## Electron affinity, surface energy and ionisation energy of films that contain cobalt

Calculated electron affinity, surface energy and ionisation energy of 8 films that contain cobalt are given below. Method: PBE. Program: unnamed code.

```
crystal	crystal structure	film	electron affinity (eV)	surface energy (J/m²)	ionisation energy (eV)
CoAuSe2C2(010)	Pc	5.6 Å	4.407	0.1	4.56
CoF3(10-10)	R-3c	5.9 Å	7.603	0.2	7.93
CoCu2O3(100)	Pmmn	3.8 Å	5.656	0.4	5.85
Na2FeCoF6(110)	C2/m	8.9 Å	4.211	0.5	4.33
MgCoO2(100)	Pmn2_1	8.2 Å	3.712	0.9	3.74
Na2CoRuO4(010)	C2/m	6.1 Å	3.383	1.0	3.42
CoP2(100)	P2_1/c	10.1 Å	5.085	1.2	5.17
CoAgO2(11-20)	P6_3/mmc	5.8 Å	4.445	1.2	4.49
```

Of the crystals listed, CoF3(10-10) has the highest ionisation energy and Na2CoRuO4(010) the lowest. Electron affinity and ionisation energy tend to rise together: where electron affinity is larger, ionisation energy is mostly higher. Compare CoAgO2(11-20) and CoAuSe2C2(010): electron affinity 4.445 eV against 4.407 eV, ionisation energy 4.49 eV against 4.56 eV. Here the larger electron affinity comes with an ionisation energy that is lower.